The table below lists the density and mean nearest-neighbour distance of 14 crystals of space group C2/m, calculated with PBEsol in VASP. The column for mean atomic mass is derived from the chemical formulae rather than from the calculations.

```
crystal      density (g/cm³)  mean atomic mass (u)  mean nearest-neighbour distance (Å)
BaGeP2O8               4.235                  33.3                               1.6680
Sc2AlGaN4              5.020                  30.3                               2.1222
Mg2SiGeO6              4.700                  24.5                               1.8776
Ge6C5                  6.471                  45.1                               2.1136
Ca2Mg4Te3S3            3.850                  54.7                               2.7033
Ta2NbW2C5             13.716                  88.3                               2.1766
Ni3S4                  5.256                  43.5                               2.2527
ZrTi2N3                6.222                  38.2                               2.1290
TaNb2P3                8.083                  76.6                               2.5083
Mg2As2O7               3.945                  28.2                               1.7658
La4B2O5                7.037                  59.8                               1.9336
HfTi2V3N6              7.642                  42.6                               2.0463
Al4Co3                 4.902                  40.7                               2.3759
GaBiTe3                7.413                 132.3                               2.8709
```

In the majority of cases, the crystals of larger mean nearest-neighbour distance are also those of higher mean atomic mass. Al4Co3 and La4B2O5 go against this tendency. Al4Co3 has the larger mean nearest-neighbour distance of the two (2.3759 Å against 1.9336 Å). Yet its mean atomic mass is lower: 40.7 u against 59.8 u. With a mean nearest-neighbour distance of 2.8709 Å, GaBiTe3 stands at the top of the set. BaGeP2O8 stands at the bottom, with 1.6680 Å.